Mean nearest-neighbour distance, bulk modulus and elastic constant C44 across a set of crystals that contain vanadium

The table lists the mean nearest-neighbour distance, bulk modulus and elastic constant C44 of 15 crystals that contain vanadium, all calculated with PET-MAD-S 1.6 in UPET.

```
crystal   structure  mean nearest-neighbour distance (Å)  bulk modulus (GPa)  C44 (GPa)
Nb7V         I4/mmm                                2.830                 118        7.2
V4Au5        I4/mmm                                2.639                 155       70.6
V2Ga         I4/mmm                                2.575                 150       84.4
ScVSbP       P6_3mc                                2.523                 101       98.1
Ba2VBiN4       P4mm                                2.213                  90        5.2
HfVN2         P-6m2                                2.140                 277      161.6
ZrV3C4         R-3m                                2.133                 238      196.2
NbVCO          P3m1                                2.118                 253       50.3
V2WCN2         P3m1                                2.101                 303      219.7
TiVCN        P4/mmm                                2.096                 248      111.5
TiV2C3        P-3m1                                2.096                 233      199.0
HfV3N4         R-3m                                2.095                 256      168.6
Sr2VInO6     P4/mmm                                2.093                 151       69.2
VN          WC type                                2.058                 298      240.8
Na2TaVO6         R3                                1.914                 119       30.0
```

Where the bulk modulus is higher, the elastic constant C44 is usually higher too. An exception is NbVCO against ScVSbP: NbVCO has the higher bulk modulus of the two (253 GPa against 101 GPa), yet its elastic constant C44 of 50.3 GPa is lower than that of ScVSbP (98.1 GPa). A further case runs counter to this pattern. Of the two, HfVN2 has the higher bulk modulus (277 GPa, against 233 GPa for TiV2C3), and still its elastic constant C44 is lower, with 161.6 GPa compared with 199.0 GPa. Although the bulk modulus of NbVCO (253 GPa) is close to that of HfV3N4 (256 GPa), the elastic constants C44 are clearly apart, 50.3 GPa and 168.6 GPa. Averaged over the 5 crystals that contain carbon, the bulk modulus comes to 255 GPa. For the others the mean is 172 GPa. At 303 GPa, the bulk modulus of V2WCN2 is the highest in the set. That of Ba2VBiN4, 90 GPa, is the lowest. Calculations of this kind do not show whether all of these crystals can be made, and some exist only on paper.